The lattice parameter a and band gap of crystals of space group Fm-3m that contain selenium

Calculations with r2SCAN, carried out in the unnamed code, provide the lattice parameter a and band gap of the 7 crystals of space group Fm-3m that contain selenium listed in the table below. The mean atomic mass listed in the table is not a result of the calculations but follows directly from the chemical formula.

```
crystal       a (Å)  mean atomic mass (u)  band gap (eV)
Ba2HfTiSe6  10.2762                  97.5           0.00
Ba2AlOsSe6  10.0252                  96.6           0.00
Cs2SeBr6    10.8815                  91.6           2.10
Ag2SeBr6    10.0836                  86.0           1.48
Sr2MgReSe6  10.0731                  86.0           0.00
Rb2SeBr6    10.6318                  81.0           1.95
K2SeBr6     10.5010                  70.7           1.88
```

The band gap and the lattice parameter a tend to increase together: crystals with a larger band gap mostly show a larger lattice parameter a. Compared with Ba2HfTiSe6, Ag2SeBr6 has the larger band gap (1.48 eV against 0.00 eV) and nevertheless the smaller lattice parameter a (10.0836 Å against 10.2762 Å), contrary to the tendency. A mean band gap of 1.85 eV is found for the 4 crystals that contain bromine, compared with 0.00 eV for the rest of the table.